Results for point defects in crystals that contain oxygen: maximum atomic spin moment and maximum gap near the Fermi level

Below are the calculated maximum atomic spin moment and maximum gap near the Fermi level of 14 point defects in crystals that contain oxygen. The calculations used AM05 as implemented in VASP 6.6.1. All crystals were first relaxed with PBE, and the calculations were then performed on the relaxed structures.

```
crystal	crystal structure	defect	max. spin moment of an atom (μB)	max. gap near the Fermi level (eV)
Mg2GeSnO6	R3	Al-doped, cell of 40 atoms	0.11	3.14
Y2Si2O7	C2/m	Y interstitial, cell of 34 atoms	0.18	3.86
Na5Ag3O4	I4/mmm	Na vacancy (10-fold site), cell of 23 atoms	0.21	0.55
Sc2P3H3O9	P6_3/m	H vacancy, cell of 33 atoms	0.25	1.81
InCuO2	R-3m	In vacancy, cell of 27 atoms	0.26	0.88
BeSO4	I-4	Be vacancy, cell of 29 atoms	0.28	6.30
Hf3TiO8	P-43m	Ta-doped, cell of 48 atoms	0.30	3.45
GaIn3O6	R3	In vacancy (site 1 of 3), cell of 39 atoms	0.38	1.18
ZrO2	Ccce	6.25% N, −3.6% biaxial strain in the (110) plane	0.42	2.56
MgTiB2O6	R-3	Ag-doped, cell of 40 atoms	0.43	1.79
LuYAl2O6	Imm2	Lu vacancy, cell of 39 atoms	0.45	4.66
ScBO3	R-3c	8.33% N	0.53	2.54
CaWO4	I4_1/a	H interstitial, cell of 25 atoms	0.75	3.38
YTaO4	P2/c	Ta vacancy, cell of 23 atoms	0.91	3.17
```

In maximum atomic spin moment, the table spans from Al-doped Mg2GeSnO6, at 0.11 μB, up to the Ta vacancy in YTaO4, at 0.91 μB. In this table, maximum gap near the Fermi level and maximum atomic spin moment show no clear relation to each other. Al-doped Mg2GeSnO6 and the Ta vacancy in YTaO4 have nearly the same maximum gap near the Fermi level (3.14 eV and 3.17 eV), yet their maximum atomic spin moments differ clearly: 0.11 μB and 0.91 μB.